We report the maximum atomic spin moment and formation energy of 13 crystals of space group Im-3m, calculated at the PBEsol level with VASP 6.6.1. The formula alone determines the mean atomic mass listed in the table.

```json
[
  {"crystal": "Ti4Al3Ru", "max. spin moment of an atom (μB)": 0.3, "formation energy (eV/atom)": -0.36, "mean atomic mass (u)": 46.69},
  {"crystal": "Ti4Al6Co7", "max. spin moment of an atom (μB)": 0.4, "formation energy (eV/atom)": -0.38, "mean atomic mass (u)": 45.05},
  {"crystal": "Ti3AlCo4", "max. spin moment of an atom (μB)": 0.5, "formation energy (eV/atom)": -0.49, "mean atomic mass (u)": 50.79},
  {"crystal": "Ti4Fe3Co", "max. spin moment of an atom (μB)": 0.6, "formation energy (eV/atom)": -0.46, "mean atomic mass (u)": 52.24},
  {"crystal": "Ga4CoIr3", "max. spin moment of an atom (μB)": 0.6, "formation energy (eV/atom)": -0.37, "mean atomic mass (u)": 114.31},
  {"crystal": "Co4SiGe3", "max. spin moment of an atom (μB)": 0.6, "formation energy (eV/atom)": -0.19, "mean atomic mass (u)": 60.21},
  {"crystal": "Ni7Ru", "max. spin moment of an atom (μB)": 0.7, "formation energy (eV/atom)": 0.19, "mean atomic mass (u)": 63.99},
  {"crystal": "MnAl4", "max. spin moment of an atom (μB)": 0.9, "formation energy (eV/atom)": -0.07, "mean atomic mass (u)": 32.57},
  {"crystal": "TaNb3Fe12", "max. spin moment of an atom (μB)": 1.0, "formation energy (eV/atom)": -0.04, "mean atomic mass (u)": 70.61},
  {"crystal": "MnGa4Ir3", "max. spin moment of an atom (μB)": 1.3, "formation energy (eV/atom)": -0.31, "mean atomic mass (u)": 113.81},
  {"crystal": "CoRu7", "max. spin moment of an atom (μB)": 1.5, "formation energy (eV/atom)": 0.61, "mean atomic mass (u)": 95.80},
  {"crystal": "Mn3FeIr12", "max. spin moment of an atom (μB)": 2.5, "formation energy (eV/atom)": -0.12, "mean atomic mass (u)": 157.96},
  {"crystal": "MnZn4", "max. spin moment of an atom (μB)": 2.8, "formation energy (eV/atom)": 0.39, "mean atomic mass (u)": 63.29}
]
```

In general, formation energy and maximum atomic spin moment rise together in this set. An exception is Ti4Al3Ru, whose formation energy of -0.36 eV/atom exceeds that of Ti4Fe3Co (-0.46 eV/atom), yet whose maximum atomic spin moment (0.3 μB) is smaller than that of Ti4Fe3Co (0.6 μB). The 4 crystals that contain manganese have a mean maximum atomic spin moment of 1.9 μB, the others 0.7 μB.